Computed distance to the site's neighbours, substitution energy and change in volume per atom of selected point defects in crystals that contain sulfur

Listed below are the distance to the site's neighbours, substitution energy and change in volume per atom of 8 point defects in crystals that contain sulfur. All values were calculated at the PET-OMAD-S level, with UPET used throughout.

```
crystal,crystal structure,defect,mean distance to neighbours (Å),substitution energy (eV),change in volume (%)
ZnS,zinc blende,"N-doped, cell of 32 atoms",1.94,2.531,-2.9
MgZn2CdS4,P3m1,"In-doped, cell of 32 atoms",2.48,0.621,0.5
MgHgS2,Cm,"Cd-doped, cell of 32 atoms",2.52,1.575,0.6
Pt3Bi2S2,I2_13,"Br-doped, cell of 28 atoms",2.55,0.835,1.3
Cd3Se2S,P-3m1,"Al-doped, cell of 24 atoms",2.64,-0.584,-1.4
Cd6Se5S,Cm,"Te-doped, cell of 36 atoms",2.77,0.475,1.1
CdSbS2Br,C2/m,"Na-doped, cell of 30 atoms",2.80,-0.583,0.0
In4CdSb4S,R3m,"Te-doped, cell of 30 atoms",2.89,-0.564,0.1
```

The substitution energy and the distance to the site's neighbours are found to change in opposite directions in most cases. Te-doped In4CdSb4S goes against this: its substitution energy is higher than that of Al-doped Cd3Se2S (−0.564 eV against −0.584 eV), yet its distance to the site's neighbours is larger (2.89 Å against 2.64 Å).

All defects are neutral. Their energies are given for atoms exchanged with the pure elements.